Survey of density and volume per atom across crystals that contain mercury

The density and volume per atom tabulated here were calculated for 10 crystals that contain mercury. The calculations used r2SCAN+D3(BJ) and were run in VASP 6.6.1. The mean atomic mass listed here requires no calculation beyond averaging the atomic masses in the formula.

```
crystal,mean atomic mass (u),density (g/cm³),volume per atom (Å³)
HgO (P3_221),108.29,11.09,16.212
HgSe (Pnma),139.78,8.47,27.390
HgBr (I4/mmm),140.25,7.66,30.392
HgSbAs (R3m),132.42,7.56,29.101
Hg6PbS7 (R3m),116.80,7.21,26.909
HgPbTe2 (P3m1),165.75,7.18,38.316
Hg2SO4 (P2/c),71.03,7.10,16.605
HgBr2 (R-3m),120.13,6.69,29.840
HgGeH6 (Fm-3m),34.91,4.91,11.809
Li2MgHgF6 (P4/mmm),35.28,3.84,15.255
```

The volume per atom ranges from 11.809 Å³ for HgGeH6 up to 38.316 Å³ for HgPbTe2. Taken as a whole, the table suggests that a larger volume per atom usually accompanies a higher mean atomic mass. One departure from the trend involves HgSe and HgBr2. The mean atomic mass is 139.78 u for HgSe and 120.13 u for HgBr2, whereas the volume per atom is 27.390 Å³ and 29.840 Å³ respectively, so the volume per atom of HgSe is smaller despite its higher mean atomic mass.